## The band gap, lattice parameter a and formation energy of crystals of space group P-43m

Listed below are 9 crystals of space group P-43m together with their band gap, lattice parameter a and formation energy, as calculated in SIESTA at the revPBE level.

| crystal | band gap (eV) | a (Å) | formation energy (eV/atom) |
|---|---|---|---|
| CuAg3Cl4 | 0.7 | 5.9620 | -0.5072 |
| Cu3AgCl4 | 0.8 | 5.6606 | -0.4478 |
| AlBi3N4 | 0.0 | 5.3431 | 0.4977 |
| Hf3SnO8 | 3.5 | 5.1727 | -2.8060 |
| ZrHf3O8 | 4.3 | 5.1512 | -3.3015 |
| Hf3TiO8 | 3.3 | 5.1116 | -3.2285 |
| Y3AlN4 | 0.7 | 5.0869 | -1.3626 |
| Hf3SiO8 | 4.2 | 5.0554 | -3.1024 |
| AlIn3N4 | 0.4 | 4.9268 | -0.2247 |

The largest band gap in the table belongs to ZrHf3O8, at 4.3 eV, and the smallest to AlBi3N4, at 0.0 eV. There is a tendency, rather than a strict rule, for a higher formation energy to accompany a smaller band gap. One case running against this is Cu3AgCl4, whose formation energy (-0.4478 eV/atom) exceeds that of Y3AlN4 (-1.3626 eV/atom) while its band gap (0.8 eV) is larger than that of Y3AlN4 (0.7 eV).